### Volume per atom and minimum direct gap across crystals of space group I-42m

Below are volume per atom and minimum direct gap of 7 crystals of space group I-42m. None of the values is measured. They were computed in the unnamed code with HSE06. Unlike the other columns, the mean atomic mass is taken from the formula.

| crystal | volume per atom (Å³) | mean atomic mass (u) | minimum direct gap (eV) |
|---|---|---|---|
| Mg2InCuS4 | 22.140 | 44 | 2.5 |
| MgCd2HgSe4 | 28.413 | 96 | 1.6 |
| ZnCu2GeSe4 | 22.109 | 73 | 0.9 |
| CdCu2GeTe4 | 28.905 | 103 | 0.7 |
| LiAlCd2Se4 | 26.047 | 72 | 2.6 |
| Mg2ZnCdSe4 | 26.135 | 68 | 2.6 |
| Cu2ZnSnSe4 | 23.419 | 78 | 0.7 |

- A mean minimum direct gap of 1.2 eV holds for the 4 crystals that contain copper. The remaining ones average 2.3 eV.
- The minimum direct gap and the mean atomic mass tend to move in opposite directions. Crystals with a larger minimum direct gap mostly have a lower mean atomic mass.
- The trend fails for LiAlCd2Se4 and Mg2InCuS4. By minimum direct gap, LiAlCd2Se4 is ahead: 2.6 eV against 2.5 eV. By mean atomic mass, the result is higher for LiAlCd2Se4: 72 u against 44 u.